In the table that follows, 14 crystals with the spinel structure are listed together with their density and volume per atom, as calculated with PBEsol in Quantum ESPRESSO 7.5. The column of mean atomic masses is derived from the formulae and does not depend on the calculations.

```
crystal   mean atomic mass (u)  density (g/cm³)  volume per atom (Å³)
MnAl2O4                  24.70              4.2                 9.805
Mn2ZnS4                  43.36              4.5                15.966
ZnIn2S4                  60.47              4.8                21.116
FeNi2S4                  43.07              5.1                14.069
Co2NiS4                  43.54              5.2                13.875
Fe2GeC4                  33.19              5.7                 9.678
Mn2ZnSe4                 70.16              5.7                20.413
MnGa2O4                  36.91              5.7                10.694
Zr2CuSe4                 80.27              6.0                22.347
Ni2CuO4                  34.99              6.2                 9.422
MnIn2O4                  49.80              6.4                12.979
In2CdO4                  58.01              7.0                13.812
CuRh2O4                  47.62              7.3                10.886
Ag2WO4                   66.23              7.7                14.240
```

Of all entries, the volume per atom of Zr2CuSe4 is the largest, with 22.347 Å³. The volume per atom of Ni2CuO4 is the smallest, with 9.422 Å³. As a rule, though not without exceptions, the crystals with the larger volumes per atom are also those with the higher mean atomic masses. An exception is provided by Mn2ZnS4 and In2CdO4. The volume per atom is larger for Mn2ZnS4, at 15.966 Å³ compared with 13.812 Å³, yet the mean atomic mass of Mn2ZnS4 is lower, at 43.36 u compared with 58.01 u.